**Computed lattice parameter a and minimum direct gap of crystals of space group P4mm that contain fluorine**

For 7 crystals of space group P4mm that contain fluorine, lattice parameter a and minimum direct gap were calculated with PBE+D3(BJ) in GPAW. The table sums up what came out.

| crystal | a (Å) | minimum direct gap (eV) |
|---|---|---|
| AlCuCl2F2 | 3.5661 | 0.867 |
| ZrPbS2F2 | 3.6925 | 1.813 |
| ScCuI2F2 | 3.8687 | 0.922 |
| Ca2SnPbF8 | 4.3339 | 3.338 |
| Sr2SnPbF8 | 4.4007 | 3.416 |
| SrCa2SnF8 | 4.4026 | 3.854 |
| Ba2SnPbF8 | 4.4734 | 3.440 |

Sorting by minimum direct gap mostly sorts by lattice parameter a as well: crystals with a larger minimum direct gap generally show a larger lattice parameter a. The trend breaks for ZrPbS2F2 and ScCuI2F2. With 1.813 eV against 0.922 eV, the minimum direct gap of ZrPbS2F2 is larger, while its lattice parameter a of 3.6925 Å is smaller than the 3.8687 Å of ScCuI2F2.